Below you'll find band gap, minimum optical phonon frequency and density of 11 crystals that contain silicon, as calculated with r2SCAN in the unnamed plane-wave code.

```
crystal	structure	band gap (eV)	min. optical phonon at Γ (cm⁻¹)	density (g/cm³)
Ir4SiGe3	R3	0.00	89	14.82
SiC2N4	Pn-3m	4.82	-66	1.23
LaRhSi3	I4mm	0.00	129	6.01
MoSi3C4	P3m1	0.00	95	4.32
Si3Ge11	R3m	0.66	42	4.73
MnCu2SiS4	Pmn2_1	1.24	61	3.82
Si7Sn5	P3m1	0.00	33	4.22
IrRuSiGe	P4mm	0.00	33	12.13
HfSiC2	P6_3mc	1.36	51	7.29
Si2GeO6	C2	5.58	127	3.21
Mg2SiGeN4	Pc	4.06	176	3.82
```

In general, a higher density goes with a smaller band gap in this table. Compare HfSiC2 with Si7Sn5: HfSiC2 has the higher density, 7.29 g/cm³ against 4.22 g/cm³, while its band gap of 1.36 eV is larger than the 0.00 eV of Si7Sn5.

A negative entry in the phonon table is how an imaginary frequency is usually listed, and an imaginary mode means the structure is not stable in this form.